**Results for films with (001) faces: mean nearest-neighbour distance, surface energy and work function**

This table gives computed mean nearest-neighbour distance, surface energy and work function for 11 films with (001) faces. The calculations used r2SCAN as implemented in the unnamed plane-wave code.

```
crystal,crystal structure,film,mean nearest-neighbour distance (Å),surface energy (J/m²),work function (eV)
NbPSe(001),Immm,12.4 Å,2.536,1.051,5.143
CoNiSi2(001),P2_1,13.4 Å,2.294,1.356,4.822
NbNi4P2(001),P4_2/mnm,8.8 Å,2.257,2.213,4.702
NiPdSiGe(001),P2_1,11.1 Å,2.369,0.994,4.552
NiSi(001),Pnma,11.2 Å,2.259,2.038,4.480
ThGe2(001),Cmcm,4.0 Å,2.676,1.000,3.889
Nb2W(001),I4/mmm,9.7 Å,2.745,2.654,3.853
TiSi2(001),Fddd,8.5 Å,2.490,2.037,3.612
NbB(001),Cmcm,6.3 Å,2.049,3.349,3.519
ThSb(001),rock salt,9.4 Å,3.103,0.665,3.192
Ti2CrN3(001),Immm,8.8 Å,2.035,2.810,3.191
```

ThSb(001) has the largest mean nearest-neighbour distance in the table, at 3.103 Å. Ti2CrN3(001) has the smallest, at 2.035 Å. We observe an inverse trend between the mean nearest-neighbour distance and the surface energy. Exceptions may occur. Nb2W(001) and CoNiSi2(001) form an exception. Nb2W(001) leads in mean nearest-neighbour distance, with 2.745 Å against 2.294 Å. Its surface energy is higher nonetheless, with 2.654 J/m² against 1.356 J/m².